## Volume per atom and formation energy calculated for crystals that contain iron

Listed below are the volume per atom and formation energy of 20 crystals that contain iron. The values were calculated with VASP at the PBE+U level.

```
crystal               volume per atom (Å³)  formation energy (eV/atom)
BaCrFeF7 (C2/c)                       14.3                      −3.264
Li5FeF8 (Cmmm)                        10.4                      −3.019
Ta2FeO6 (P4_2/mnm)                    12.0                      −2.988
Cs2RbFe3F9 (R-3m)                     17.6                      −2.764
ScFeAg2F7 (Imma)                      15.0                      −2.705
MnTlFeF6 (C2/c)                       17.1                      −2.656
BaBe2FeO4 (P-62c)                     12.5                      −2.653
Sc2FeNiO6 (P2_1/c)                    10.4                      −2.605
Rb2FeP2O7 (P-42_1m)                   16.9                      −2.559
CdFeSi2O6 (C2/c)                      12.0                      −2.554
CaFe2SiO6 (Cc)                        12.0                      −2.527
Ba5Cr3Fe2O14 (Cm)                     14.7                      −2.493
Fe3PdF8 (P1)                          12.1                      −2.262
Na2FeGe2O6 (Fdd2)                     14.7                      −2.039
NbFeCuO4 (P4_322)                     13.2                      −2.038
Li5Cr2Fe5O12 (C2)                      9.6                      −2.007
Mn2GaFeO5 (P6_3/mmc)                  12.2                      −1.918
VFeNiO4 (Cc)                          11.1                      −1.836
Fe2SnBi3O8 (Ama2)                     16.7                      −1.604
Tl6FeO4 (P6_3mc)                      27.3                      −0.876
```

With −0.876 eV/atom, the formation energy of Tl6FeO4 is the highest in the set. The lowest formation energy, −3.264 eV/atom, is calculated for BaCrFeF7. For the crystals considered here, formation energy and volume per atom vary largely independently of each other.